Crystals of space group Amm2: densities of states near the Fermi level

To get a feel for how such data can be read, we start from a table of 6 crystals of space group Amm2. Their densities of states near the Fermi level were calculated with BLYP in VASP 6.6.1. Before these calculations, the crystal structures had already been relaxed with a different method, r2SCAN. One column needs no calculation at all: the mean atomic mass comes straight from the formula of each crystal.

| crystal | DOS within 0.2 eV of the Fermi level (states/eV per atom) | mean atomic mass (u) |
|---|---|---|
| Al3NiCuRu | 0.52 | 50.71 |
| Al3CoNiCu | 0.47 | 43.69 |
| TiTaSi4 | 0.44 | 56.86 |
| Al3NiCuRh | 0.35 | 51.02 |
| Al3NiCuPt | 0.31 | 66.38 |
| Al2In2As3N | 0.14 | 65.30 |

- Reading down the column, we find that the density of states near the Fermi level is highest for Al3NiCuRu, at 0.52 states/eV per atom, and lowest for Al2In2As3N, at 0.14 states/eV per atom.
- The mean atomic mass and the density of states near the Fermi level generally move in opposite directions here: where the mean atomic mass is higher, the density of states near the Fermi level is usually lower.
- Not every pair follows the trend, however. Al3NiCuRu has a higher mean atomic mass than Al3CoNiCu, with 50.71 u compared with 43.69 u, but its density of states near the Fermi level of 0.52 states/eV per atom is higher than the 0.47 states/eV per atom of Al3CoNiCu.
- A similar mean atomic mass does not guarantee a similar density of states near the Fermi level, as Al3NiCuRu and Al3NiCuRh show. With 50.71 u and 51.02 u, their mean atomic mass hardly differs, but the density of states near the Fermi level is 0.52 states/eV per atom and 0.35 states/eV per atom respectively.

These results do not tell us whether all of the crystals can really be made. Some of them have so far appeared only in calculations.